For 12 crystals that contain selenium, minimum direct gap, mean nearest-neighbour distance and formation energy were calculated with AM05 in SIESTA 5.4.2 and are tabulated below.

```
crystal	structure	minimum direct gap (eV)	mean nearest-neighbour distance (Å)	formation energy (eV/atom)
Mg4Se3S	P3m1	2.760	2.54	-1.2476
K8SeS3	Pm-3m	2.442	3.23	-1.1595
Sc2SeO2	I4/mmm	2.001	2.27	-2.9998
Cd3PbSe4	Amm2	1.225	2.69	-0.4763
Mg3Cd4Se5S2	R3m	1.083	2.57	-0.8615
Cd2SeS	Pmn2_1	0.863	2.56	-0.5872
ZnCdSe2	P3m1	0.857	2.52	-0.5543
Cd2SeS	R3m	0.802	2.57	-0.5846
CuAsSe2	R3m	0.726	2.44	0.0535
Li6SeC	R-3m	0.566	2.23	-0.1716
Mg4Te2SeS	C2/m	0.548	2.77	-1.0551
TlBiSeS	C2/m	0.343	2.96	-0.4605
```

Crystals with a larger minimum direct gap mostly have a lower formation energy. The trend does not hold for Cd3PbSe4 and Mg4Te2SeS: with a larger minimum direct gap (1.225 eV against 0.548 eV), Cd3PbSe4 has a higher formation energy (-0.4763 eV/atom against -1.0551 eV/atom). The formation energy is highest for CuAsSe2, at 0.0535 eV/atom, and lowest for Sc2SeO2, at -2.9998 eV/atom.